Below you'll find density and mean nearest-neighbour distance for 13 crystals that contain oxygen. These are calculated values (MACE-MPA-0, run in MACE).

\begin{tabular}{lrrr}
\hline
crystal & structure & density (g/cm³) & mean nearest-neighbour distance (Å) \\
\hline
Ba2LaTaCu2O8 & P4/mmm & 7.1 & 2.1654 \\
CsTe2O6 & Fd-3m & 5.5 & 2.1396 \\
Mg2CdSnO4 & P4mm & 4.8 & 2.0842 \\
K6Si2O7 & P2\_1/c & 2.5 & 2.0814 \\
NaSbO3 & R-3 & 4.8 & 2.0729 \\
Al2CdSO3 & R-3m & 4.7 & 2.0692 \\
La2TiZnO6 & R-3 & 6.4 & 2.0679 \\
Ca2Cr2O5 & Pbam & 4.0 & 2.0399 \\
HfTiGe2O6 & I4mm & 5.7 & 1.9801 \\
ZrHf2SiO8 & Pmm2 & 7.6 & 1.9768 \\
ReMoO6 & P4/mmm & 5.6 & 1.9005 \\
Al4Ga4SiGe3O20 & P1 & 4.1 & 1.7872 \\
NaMgBO3 & C2/c & 2.8 & 1.6985 \\
\hline
\end{tabular}

The mean nearest-neighbour distance and the density don't appear to be related in any obvious way here. The density ranges from 2.5 g/cm³ for K6Si2O7 up to 7.6 g/cm³ for ZrHf2SiO8.